Listed below are 8 tellurium-doped crystals with their substitution energy and change in volume per atom. All values were calculated with MACE-MPA-0, using MACE 0.3.16.

```
crystal	crystal structure	defect	substitution energy (eV)	change in volume (%)
Li4Br3Cl	Pm-3m	Te-doped, cell of 32 atoms	3.008	5.6
Zr2S	CdI2 type	Te-doped, cell of 27 atoms	2.546	2.9
Ti5Se4	I4/m	Te-doped, cell of 27 atoms	1.014	1.5
Cu2GeS3	Imm2	Te-doped, cell of 30 atoms	0.641	2.8
CaZn2P2	P-3m1	Te-doped, cell of 30 atoms	0.346	2.9
Ga4SbAsP2	R3m	Te-doped, cell of 32 atoms	0.259	1.9
Al2InAsP2	P3m1	Te-doped, cell of 54 atoms	0.231	0.8
Ga2SbAs	P-4m2	Te-doped, cell of 32 atoms	-0.237	0.2
```

The substitution energy and the change in volume per atom broadly rise together in this table. Te-doped Ti5Se4 goes against this. Its substitution energy is higher than that of Te-doped CaZn2P2 (1.014 eV against 0.346 eV), yet its change in volume per atom is smaller (1.5 % against 2.9 %). The 3 crystals that contain arsenic have a mean substitution energy of 0.084 eV. The others average 1.511 eV.